The table below lists maximum zone-centre phonon frequency without LO shift and longitudinal speed of sound for 13 crystals of space group P3m1, calculated with PET-OMat-S in UPET.

| crystal | max. phonon at Γ, no LO shift (cm⁻¹) | longitudinal speed of sound (km/s) |
|---|---|---|
| CuAgSnBi | 173.21 | 2.868 |
| Ga5InAs6 | 258.01 | 4.465 |
| Mg2Zn2TeS3 | 370.42 | 4.776 |
| NiPd | 271.10 | 5.068 |
| Al3CuPt | 352.69 | 5.385 |
| MnMoH | 924.33 | 5.703 |
| Al2Co5Cu | 367.28 | 5.966 |
| Al3GaIn2P6 | 446.93 | 6.006 |
| Ga5In3N8 | 675.37 | 6.304 |
| Al3CoNiRu | 367.65 | 6.648 |
| Si14GeC | 707.63 | 7.994 |
| Al8P3N5 | 774.30 | 8.235 |
| Al4GaBN6 | 1103.19 | 8.907 |

Maximum zone-centre phonon frequency without LO shift and longitudinal speed of sound tend to rise together: where maximum zone-centre phonon frequency without LO shift is higher, longitudinal speed of sound is usually higher. MnMoH and Al3CoNiRu run against this tendency. MnMoH has the higher maximum zone-centre phonon frequency without LO shift, 924.33 cm⁻¹ against 367.65 cm⁻¹, yet its longitudinal speed of sound is lower: 5.703 km/s against 6.648 km/s.

Another exception: Mg2Zn2TeS3 has a higher maximum zone-centre phonon frequency without LO shift than Al3CuPt (370.42 cm⁻¹ versus 352.69 cm⁻¹), while its longitudinal speed of sound is lower (4.776 km/s versus 5.385 km/s). Al4GaBN6 has the highest maximum zone-centre phonon frequency without LO shift, 1103.19 cm⁻¹, and CuAgSnBi the lowest, 173.21 cm⁻¹. The 3 crystals that contain nitrogen have a mean maximum zone-centre phonon frequency without LO shift of 850.95 cm⁻¹. The others average 423.93 cm⁻¹.

The calculations do not establish that all listed crystals can be made. Some exist only on paper.